**Crystals that contain magnesium: calculated minimum direct gaps**

Listed below are 10 crystals that contain magnesium together with their minimum direct gaps, as calculated with revPBE+D3(BJ) using Quantum ESPRESSO. The geometries had been optimized with PBEsol prior to the calculations reported here. The mean atomic mass in the table is not a calculated result but follows directly from the chemical formula.

| crystal | structure | minimum direct gap (eV) | mean atomic mass (u) |
|---|---|---|---|
| Mg2SiO4 | spinel | 5.187 | 20 |
| Li2MgPbAsPO8 | P3 | 4.685 | 34 |
| BaLi2MgAsPO8 | P3 | 4.648 | 29 |
| Mg2SiGeO6 | Cm | 3.598 | 25 |
| Mg4Zn3O7 | R3m | 2.507 | 29 |
| MgZnO2 | Ima2 | 2.043 | 30 |
| Mg3Te2S | P-3m1 | 1.329 | 60 |
| MgPbSeS | R3m | 1.240 | 86 |
| Mg2Cd4Te3Se3 | P3m1 | 0.617 | 93 |
| MgGeN2 | R3m | 0.338 | 31 |

In general, a larger minimum direct gap goes with a lower mean atomic mass, although the trend is not strict. Li2MgPbAsPO8 and Mg4Zn3O7 run against this tendency. Li2MgPbAsPO8 has the larger minimum direct gap of the two (4.685 eV and 2.507 eV), while its mean atomic mass is higher (34 u and 29 u). Among these crystals, Mg2SiO4 has the largest minimum direct gap, at 5.187 eV, and MgGeN2 the smallest, at 0.338 eV.